## Table of band gap, minimum optical phonon frequency, volume per atom and lattice parameter c for crystals of space group Amm2 that contain carbon

I ran GFN1-xTB calculations in tblite 0.8.0 for 8 crystals of space group Amm2 that contain carbon, and the table gives their band gap, minimum optical phonon frequency, volume per atom and lattice parameter c.

```
crystal	band gap (eV)	min. optical phonon at Γ (cm⁻¹)	volume per atom (Å³)	c (Å)
Ge7C	0.00	-109.5	22.4	9.3490
Ge5C3	0.00	-780.3	15.7	10.1649
Si3PbC4	1.59	118.9	12.5	9.3247
ZrSi3C4	1.22	115.4	12.5	9.2519
HfSi3C4	1.24	104.7	12.5	9.3062
Si3SnC4	1.59	139.9	11.7	9.1154
TiSi3C4	0.96	161.8	11.3	8.9892
GeSnC14	3.50	180.6	7.2	7.6258
```

The largest lattice parameter c in the table belongs to Ge5C3 (10.1649 Å), the smallest to GeSnC14 (7.6258 Å). Crystals with a larger volume per atom mostly have a larger lattice parameter c as well. The tendency does not hold for Ge7C and Ge5C3. With 22.4 Å³ against 15.7 Å³, Ge7C has the larger volume per atom, but its lattice parameter c, 9.3490 Å, is smaller than that of Ge5C3, 10.1649 Å. Along TiSi3C4 8.9892 Å, ZrSi3C4 9.2519 Å, HfSi3C4 9.3062 Å, where one element moves down its group, the lattice parameter c rises step by step. In the phonon table, I list imaginary frequencies as negative numbers. A negative entry therefore means that the structure is not stable in this form.